Here we compare Fermi velocity and lattice parameter a for 7 crystals with the Heusler structure. The values come from calculations with MS1, run in VASP 6.6.1. Unlike the other values, the mean atomic mass is not computed. It is read off the formula.

```
crystal  mean Fermi velocity (×10⁵ m/s)  mean atomic mass (u)  a (Å)
Al2PtIr                            5.14                110.32   6.05
Al2RhIr                            4.44                 87.27   5.96
Al2CuIr                            8.34                 77.43   5.96
Al2CoIr                            3.03                 76.28   5.84
Al2RhRu                            9.10                 64.49   5.95
Al2CoRu                            7.58                 53.49   5.83
Al2NiRu                            4.26                 53.43   5.85
```

Compare the two ends. Al2RhRu shows the highest Fermi velocity, 9.10 ×10⁵ m/s. Al2CoIr shows the lowest Fermi velocity, 3.03 ×10⁵ m/s. No clear link between Fermi velocity and lattice parameter a appears here.